Calculated Poisson's ratio and volume per atom of crystals that contain selenium

Calculated values of Poisson's ratio and volume per atom are given below for 7 crystals that contain selenium. All were obtained with r2SCAN+D3(BJ)-ATM in the unnamed plane-wave code.

| crystal | Poisson's ratio | volume per atom (Å³) |
|---|---|---|
| BaLiAgGeSe4 (I-4) | 0.307 | 25.85 |
| BaLi2GeSe4 (I-42m) | 0.274 | 25.40 |
| Mg3ZnCd2Se3S3 (P31m) | 0.353 | 24.38 |
| RuSe2 (Pa-3) | 0.221 | 17.57 |
| In2SeS (Pmn2_1) | 0.228 | 25.51 |
| BaAg2GeSe4 (I222) | 0.321 | 26.53 |
| RuSe2 (CdI2 type) | 0.361 | 19.44 |

No clear relation between the volume per atom and the Poisson's ratio is found in this table. The volume per atom is largest for BaAg2GeSe4, with 26.53 Å³, and smallest for RuSe2 (Pa-3), with 17.57 Å³. Nearly equal values of the volume per atom are found for BaLiAgGeSe4 and In2SeS (25.85 Å³, 25.51 Å³), but the Poisson's ratio is clearly different (0.307 against 0.228). Among the 3 crystals that contain germanium, the volume per atom averages 25.93 Å³, against 21.73 Å³ among the others.